### Table of mean nearest-neighbour distance and surface energy, films with (110) faces

The table lists mean nearest-neighbour distance and surface energy for 14 films with (110) faces. All values were calculated with r2SCAN in VASP.

| crystal | crystal structure | film | mean nearest-neighbour distance (Å) | surface energy (J/m²) |
|---|---|---|---|---|
| CsTlICl(110) | P4mm | 3.4 Å | 3.152 | 0.114 |
| Cs2PtBr6(110) | Fm-3m | 15.0 Å | 2.771 | 0.125 |
| Pb2TeSe(110) | P4mm | 12.7 Å | 2.924 | 0.167 |
| AuSn4(110) | Ccce | 8.6 Å | 2.806 | 0.397 |
| ZnSnSb2(110) | I-42d | 4.5 Å | 2.667 | 0.459 |
| SrSi2(110) | I4_1/amd | 10.9 Å | 2.602 | 0.733 |
| MgSiAs2(110) | I-42d | 6.3 Å | 2.376 | 0.753 |
| ZnSiP2(110) | I-42d | 5.7 Å | 2.225 | 1.010 |
| ZnO(110) | zinc blende | 9.7 Å | 1.927 | 1.158 |
| CuAg(110) | P4/nmm | 7.9 Å | 2.523 | 1.217 |
| Mg2C(110) | antifluorite | 3.8 Å | 2.214 | 1.327 |
| Al2Ru(110) | I4/mmm | 13.4 Å | 2.550 | 1.940 |
| Ta2NbRu3(110) | P4/mmm | 6.4 Å | 2.644 | 2.460 |
| CaB6(110) | Pm-3m | 8.8 Å | 1.849 | 3.137 |

CaB6(110) has the highest surface energy in the table, 3.137 J/m². The lowest surface energy belongs to CsTlICl(110), with 0.114 J/m². Where the mean nearest-neighbour distance is larger, the surface energy is mostly lower. Ta2NbRu3(110) does not follow this. Its mean nearest-neighbour distance is larger than that of ZnSiP2(110), 2.644 Å against 2.225 Å. Yet its surface energy is higher: 2.460 J/m² against 1.010 J/m². Al2Ru(110) and ZnO(110) likewise do not follow the tendency. For Al2Ru(110), the mean nearest-neighbour distance is 2.550 Å. For ZnO(110), it is 1.927 Å. The surface energy is 1.940 J/m² for Al2Ru(110) and 1.158 J/m² for ZnO(110). So Al2Ru(110) has the larger mean nearest-neighbour distance, but its surface energy is higher. The mean nearest-neighbour distance is almost equal for ZnSnSb2(110) (2.667 Å) and Ta2NbRu3(110) (2.644 Å). The surface energy is not: 0.459 J/m² for ZnSnSb2(110), 2.460 J/m² for Ta2NbRu3(110).